Below are 9 point defects in crystals that contain oxygen with their maximum atomic spin moment and maximum gap near the Fermi level, all computed at the HSE06@PBE level using GPAW. Structural relaxation was done separately, with PBEsol.

```
crystal   crystal structure                      defect  max. spin moment of an atom (μB)  max. gap near the Fermi level (eV)
MgCO3                  R-3c   H-doped, cell of 30 atoms                              0.23                               4.632
Al2AsPO8                I-4  Hg-doped, cell of 24 atoms                              0.18                               3.713
ZrHf3O8                Pmm2                     6.25% N                              0.22                               3.312
LuBO3                  R-3c                    16.7% Cl                              0.10                               3.170
ZrO2                   Pnma                     6.25% N                              0.26                               2.910
SiGeO4                  I-4  Sb-doped, cell of 30 atoms                              0.21                               2.544
SnSiO4                 P2_1   P-doped, cell of 24 atoms                              0.33                               2.414
CdSeO3                 Pnma                      25% Sb                              0.21                               2.398
Ga2O3                  C2/m                    8.33% Hg                              0.18                               2.299
```

The largest maximum atomic spin moment in the table belongs to P-doped SnSiO4 (0.33 μB), the smallest to LuBO3 with 16.7% Cl (0.10 μB). Here the maximum gap near the Fermi level does not follow the maximum atomic spin moment in any obvious way.